We calculated the band gaps of 6 crystals of space group Fm-3m. The calculations used GLLB-SC and were run in GPAW. All structures come from an earlier relaxation with PBEsol. The calculations do not give the mean atomic mass. It is derived from the formula of each crystal.

| crystal | mean atomic mass (u) | band gap (eV) |
|---|---|---|
| Cs2InAgF6 | 60.2 | 5.1 |
| Cs2KYCl6 | 60.7 | 9.0 |
| Rb2ScTlCl6 | 63.3 | 5.4 |
| Ba2ZrHfO6 | 64.0 | 6.4 |
| BaSrHf2O6 | 67.8 | 6.7 |
| Cs2TeBr6 | 97.0 | 3.1 |

Cs2KYCl6 has the largest band gap in the table, 9.0 eV. Cs2TeBr6 has the smallest, 3.1 eV. Across these crystals, the band gap says little about the mean atomic mass.